Each row below is one of 12 point defects in crystals that contain tantalum, with its distance to the site's neighbours and change in volume per atom as calculated by UPET using PET-OMat-S.

```
crystal    crystal structure                                                            defect  mean distance to neighbours (Å)  change in volume (%)
TaSiC2                  P3m1                                                             25% P                           2.2944                12.672
TaNbO5                  Pmm2                                        Zr-doped, cell of 28 atoms                           2.1769                 2.001
TiTaAl2                 C2/m                                        Pb-doped, cell of 36 atoms                           2.9408                 1.488
TaSi4C5                 P3m1                                        Ge-doped, cell of 40 atoms                           1.9852                 0.763
TaWMo                   I4mm                                        Nb-doped, cell of 27 atoms                           2.9797                 0.030
ScTaO4                  Cmmm  W-doped, −3% biaxial strain in the (100) plane, cell of 24 atoms                           1.9839                -0.035
LaTi2TaO8              I-4m2                                        Ga-doped, cell of 36 atoms                           1.8876                -0.161
K2TaNbO6                P4mm                                        Mo-doped, cell of 40 atoms                           2.0131                -0.336
Ba2TaRuO6              Fm-3m                                        Mo-doped, cell of 40 atoms                           2.0062                -0.355
Ta2Cu3                I4/mmm                                        Ni-doped, cell of 25 atoms                           2.6764                -0.434
TaWSi2C4                P3m1                                         N-doped, cell of 32 atoms                           1.9831                -0.825
TaW                     Cmmm                                                          12.5% Fe                           2.7721                -1.840
```

For these crystals, distance to the site's neighbours and change in volume per atom vary largely independently of each other. The largest distance to the site's neighbours in this set belongs to Nb-doped TaWMo (2.9797 Å). The smallest belongs to Ga-doped LaTi2TaO8 (1.8876 Å).